The defect formation energy and gap between filled and empty levels of point defects in crystals that contain chromium from calculation

Calculations with PBE in VASP gave the defect formation energy and gap between filled and empty levels for 9 point defects in crystals that contain chromium, which are tabulated below.

| crystal | crystal structure | defect | defect formation energy (eV) | gap between filled and empty levels (eV) |
|---|---|---|---|---|
| CaCrO4 | I4_1/amd | Cr-on-Ca antisite, cell of 36 atoms | 4.7 | 0.39 |
| MgCr2O4 | I4_1/amd | Cr vacancy, cell of 27 atoms | 4.2 | 0.00 |
| CrPb2O5 | C2/m | Pb vacancy (3-fold site), cell of 31 atoms | 3.9 | 1.21 |
| NaLiCr2O4 | P-1 | N interstitial, cell of 33 atoms | 3.6 | 1.06 |
| TaCrO4 | Cmmm | Cr-on-Ta antisite, −3% biaxial strain in the (001) plane, cell of 24 atoms | 2.8 | 0.00 |
| LaCrO3 | R-3c | Li interstitial, cell of 31 atoms | 2.5 | 0.00 |
| KCrP2S7 | C2 | S interstitial, cell of 34 atoms | 0.8 | 1.10 |
| CrAuS2 | R-3m | Au vacancy, cell of 27 atoms | 0.6 | 0.00 |
| LiCrSeS | R3m | S-on-Se antisite, cell of 28 atoms | -0.3 | 0.99 |

No clear relation between the defect formation energy and the gap between filled and empty levels was found in this table.